### Calculated surface energy, density of states near the Fermi level, mean nearest-neighbour distance and work function of films with (110) faces that contain platinum

For 12 films with (110) faces that contain platinum, the table gives the surface energy, density of states near the Fermi level, mean nearest-neighbour distance and work function as we calculate them with PBE, using VASP.

```
crystal          crystal structure    film  surface energy (J/m²)  DOS within 0.2 eV of the Fermi level (states/eV per atom)  mean nearest-neighbour distance (Å)  work function (eV)
NiPtSi(110)                  I-4m2   5.9 Å                    1.4                                                      0.307                                2.361                 4.9
Al2PtRh(110)                P4/mmm   6.6 Å                    1.2                                                      0.329                                2.577                 4.8
Li2PtSb(110)                 F-43m   4.5 Å                    0.6                                                      0.414                                2.594                 3.7
AlPt(110)                   P4/mmm   6.8 Å                    0.9                                                      0.419                                2.636                 4.7
ZrPtSi2(110)                Pmn2_1  10.0 Å                    1.1                                                      0.469                                2.512                 4.6
Al2CoPtRu2(110)               P4mm   6.2 Å                    1.9                                                      1.003                                2.499                 4.8
FeNi2Pt(110)                  Pmmm   6.4 Å                    1.7                                                      1.043                                2.520                 5.1
LiSc2Pt(110)               Heusler   7.0 Å                    1.2                                                      1.192                                2.789                 3.6
NiPt(110)                   P4/mmm  15.4 Å                    2.0                                                      1.530                                2.615                 5.3
NiPtRu2(110)                  P4mm   3.8 Å                    2.4                                                      1.566                                2.471                 5.2
NiPdPt2(110)                  Pmmm   4.5 Å                    1.5                                                      1.785                                2.616                 5.3
Ni5Pt(110)                    Pmmm   6.3 Å                    1.8                                                      1.854                                2.483                 5.1
```

As a tendency, the table pairs a larger work function with a higher surface energy. NiPdPt2(110) and Al2CoPtRu2(110) go against this tendency: NiPdPt2(110) has the larger work function (5.3 eV against 4.8 eV), yet its surface energy is lower, 1.5 J/m² against 1.9 J/m². For the remaining crystals the mean work function is 4.4 eV, while for the 6 that contain nickel it is 5.2 eV.